# Crystals of space group Pmmm: calculated volume per atom and density of states near the Fermi level

The table below collects the calculated volume per atom and density of states near the Fermi level of 11 crystals of space group Pmmm, obtained with LDA in CP2K 2026.2. The mean atomic mass in the table is not a result of the calculations but follows from the formula.

| crystal | mean atomic mass (u) | volume per atom (Å³) | DOS within 0.2 eV of the Fermi level (states/eV per atom) |
|---|---|---|---|
| AlIn3Sb4 | 107 | 25.75 | 0.46 |
| Sn2INF4 | 57 | 22.04 | 0.69 |
| AlIn3P4 | 62 | 19.47 | 0.32 |
| GaCdCu | 82 | 17.28 | 0.31 |
| Al7Co | 31 | 14.21 | 0.34 |
| Zn2GaInNi4 | 69 | 12.13 | 0.53 |
| Mg2Co3Ni3C2 | 43 | 10.26 | 0.54 |
| Cr3TlB4 | 50 | 9.45 | 0.67 |
| ZrAlB4 | 27 | 9.06 | 0.15 |
| Cr3GaB4 | 34 | 8.33 | 0.55 |
| Cr3AlB4 | 28 | 8.27 | 0.47 |

Here the volume per atom and the density of states near the Fermi level appear to vary independently of each other. On average, the density of states near the Fermi level is 0.35 states/eV per atom for the 5 crystals that contain aluminium, against 0.55 states/eV per atom for the rest.